For 16 crystals of space group P4/mmm that contain nitrogen, the elastic constant C33, mean nearest-neighbour distance and Young's modulus were calculated with PBE. The calculations were done in VASP 6.6.1. The table shows the results.

```
crystal	C33 (GPa)	mean nearest-neighbour distance (Å)	Young's modulus (GPa)
Mn6Ga2CN	444	2.04	316.24
TiCrN2	588	2.09	411.64
Sc3AlN4	381	2.13	372.97
HfSiCN	447	2.16	280.08
HfVN2	548	2.19	376.16
ScGaN2	304	2.21	317.37
ZrVN2	510	2.21	350.01
Nb2CN	643	2.22	445.83
HfSiN2	370	2.23	177.45
HfNbN2	594	2.24	373.85
GaInN2	267	2.26	258.38
HfGeN2	356	2.28	214.92
ScInN2	275	2.30	276.53
Li2PbAsN	121	2.31	75.50
YInN2	265	2.41	243.06
InBiN2	237	2.47	181.62
```

The mean nearest-neighbour distance ranges from 2.04 Å for Mn6Ga2CN to 2.47 Å for InBiN2. When the mean nearest-neighbour distance is larger, the elastic constant C33 is usually lower. Comparing Nb2CN and Mn6Ga2CN shows an exception. The mean nearest-neighbour distance is larger for Nb2CN (2.22 Å) than for Mn6Ga2CN (2.04 Å). The elastic constant C33, however, is higher for Nb2CN (643 GPa) than for Mn6Ga2CN (444 GPa). Compare Nb2CN and HfSiN2. Their mean nearest-neighbour distance is almost the same, 2.22 Å and 2.23 Å. Their elastic constant C33 is not, with 643 GPa for Nb2CN and 370 GPa for HfSiN2.